The table below gives the mean nearest-neighbour distance and density for 8 crystals of space group R-3 that contain fluorine. All numbers come from MACE-MPA-0 calculations run in MACE.

| crystal | mean nearest-neighbour distance (Å) | density (g/cm³) |
|---|---|---|
| MnNiF6 | 1.8632 | 3.864 |
| InTlF6 | 2.1171 | 5.314 |
| LiTaF6 | 1.9487 | 3.882 |
| LiAsF6 | 1.8118 | 3.039 |
| LiBiF6 | 2.0506 | 4.447 |
| LiRhF6 | 1.9284 | 3.407 |
| LiPtF6 | 1.9500 | 4.785 |
| NaAsF6 | 1.9018 | 3.123 |

The mean nearest-neighbour distance and the density seem to rise together. There may be exceptions to this. Comparing LiBiF6 and LiPtF6 shows an exception. The mean nearest-neighbour distance is larger for LiBiF6 (2.0506 Å) than for LiPtF6 (1.9500 Å). The density, however, is lower for LiBiF6 (4.447 g/cm³) than for LiPtF6 (4.785 g/cm³). The largest mean nearest-neighbour distance in the table belongs to InTlF6 (2.1171 Å). The smallest mean nearest-neighbour distance belongs to LiAsF6 (1.8118 Å).